## Table of lattice parameter c and maximum atomic spin moment for crystals of space group I4/mmm that contain silicon

The table lists the lattice parameter c and maximum atomic spin moment of 13 crystals of space group I4/mmm that contain silicon. All values were calculated with PBEsol in the unnamed plane-wave code.

```
crystal     c (Å)  max. spin moment of an atom (μB)
DyFe2Si2   9.4208                             4.792
DyCo2Si2   9.6383                             4.787
FeSiGe    10.4322                             0.110
CePd2Si2   9.9897                             0.268
ThCr2Si2  10.3537                             1.992
ErPt2Si2   9.9196                             2.531
BaMn2Si2  11.1249                             2.496
ThCo2Si2   9.5815                             0.463
CeRu2Si2   9.6017                             0.245
GdPt2Si2   9.9190                             6.958
SmMn2Si2  10.4006                             5.367
DyMn2Si2  10.1396                             4.757
ThMn2Si2  10.2734                             1.682
```

Sorted by maximum atomic spin moment, the table starts with FeSiGe at 0.110 μB. It ends with GdPt2Si2 at 6.958 μB. In this table, the maximum atomic spin moment does not follow the lattice parameter c in any clear way. The mean maximum atomic spin moment is 4.779 μB for the 3 crystals that contain dysprosium. For the rest it is 2.211 μB. A similar lattice parameter c does not imply a similar maximum atomic spin moment. FeSiGe has 10.4322 Å and SmMn2Si2 has 10.4006 Å. The maximum atomic spin moments are 0.110 μB and 5.367 μB.